**Maximum lasting d-shell moment, maximum instantaneous d-shell moment and quasiparticle mass enhancement for a set of crystals of three elements**

Using w2dynamics with PBEsol+DMFT, we calculated the maximum lasting d-shell moment, maximum instantaneous d-shell moment and quasiparticle mass enhancement of 8 crystals of three elements. The results are tabulated here. The structures used here come from relaxations with r2SCAN. The DMFT results are for the paramagnetic state at 600 K. No calculation enters the mean atomic mass, which is fixed by the formula.

| crystal | structure | max. lasting moment of a d shell (μB) | max. instantaneous moment of a d shell (μB) | mean atomic mass (u) | mass enhancement |
|---|---|---|---|---|---|
| CoNi2Pt12 | I4/m | 1.68 | 1.933 | 167.8 | 1.85 |
| Pt2WMo5 | P-4m2 | 0.14 | 1.776 | 131.7 | 1.10 |
| MnAlRe | I4mm | 0.25 | 1.932 | 89.4 | 1.25 |
| TaNbC2 | P-6m2 | 0.05 | 1.655 | 74.5 | 1.03 |
| ScRhGe | P-62m | 0.03 | 1.204 | 73.5 | 1.05 |
| HfTi2N | Cmmm | 0.08 | 1.572 | 72.1 | 1.12 |
| Mo2AsC | Pmm2 | 0.17 | 1.761 | 69.7 | 1.13 |
| Ti2AlC | R-3m | 0.04 | 1.551 | 33.7 | 1.10 |

Among all entries, CoNi2Pt12 has the largest maximum instantaneous d-shell moment at 1.933 μB, while ScRhGe has the smallest at 1.204 μB. Crystals with a larger maximum instantaneous d-shell moment tend to have a larger maximum lasting d-shell moment as well. For Pt2WMo5 and Mo2AsC, the trend is reversed: 1.776 μB against 1.761 μB in maximum instantaneous d-shell moment, but 0.14 μB against 0.17 μB in maximum lasting d-shell moment, so the maximum lasting d-shell moment of Pt2WMo5 is smaller. For CoNi2Pt12 and MnAlRe, the maximum instantaneous d-shell moments almost coincide at 1.933 μB and 1.932 μB, while the maximum lasting d-shell moments are 1.68 μB and 0.25 μB.